## Calculated ionisation energy and minimum direct gap of single layers that contain tellurium

Each of the 15 single layers that contain tellurium below appears with its ionisation energy and minimum direct gap, computed with r2SCAN in VASP. Before these calculations, all structures had been relaxed with PBEsol.

\begin{tabular}{lrr}
\hline
crystal & ionisation energy (eV) & minimum direct gap (eV) \\
\hline
InTe & 5.688 & 2.138 \\
Sn2TeSe & 4.015 & 0.745 \\
Sb2As2Te5S & 4.644 & 0.604 \\
BiSbTe3 & 5.264 & 1.228 \\
GeTe & 4.046 & 0.824 \\
Bi2Sb2Te5S & 5.160 & 1.133 \\
Bi2Sb2Te2SeS3 & 6.043 & 1.470 \\
Bi2Te2Se & 5.604 & 1.490 \\
BiSb3Te6 & 5.177 & 1.053 \\
Sb4Te3S3 & 4.979 & 0.323 \\
ScSb3Te3Se3 & 5.278 & 1.429 \\
Sb2Te2Se & 5.035 & 1.049 \\
WMoTe4 & 4.901 & 1.287 \\
Bi4Te3S3 & 5.653 & 1.018 \\
As4Te3S3 & 4.875 & 0.591 \\
\hline
\end{tabular}

For ionisation energy, the extremes are Bi2Sb2Te2SeS3 with 6.043 eV and Sn2TeSe with 4.015 eV. Crystals with a higher ionisation energy mostly have a larger minimum direct gap as well.

Compared with WMoTe4, Bi4Te3S3 has the higher ionisation energy (5.653 eV against 4.901 eV), but its minimum direct gap, 1.018 eV, is smaller than the 1.287 eV of WMoTe4. An exception of the same kind is Sb4Te3S3 compared with GeTe. Here Sb4Te3S3 has the higher ionisation energy (4.979 eV against 4.046 eV for GeTe), and its minimum direct gap is nevertheless smaller (0.323 eV against 0.824 eV). Averaged over the 6 crystals that contain bismuth, the ionisation energy is 5.484 eV, compared with 4.829 eV for the rest. With almost equal ionisation energy, 4.979 eV for Sb4Te3S3 and 4.901 eV for WMoTe4, the two differ clearly in minimum direct gap: 0.323 eV against 1.287 eV.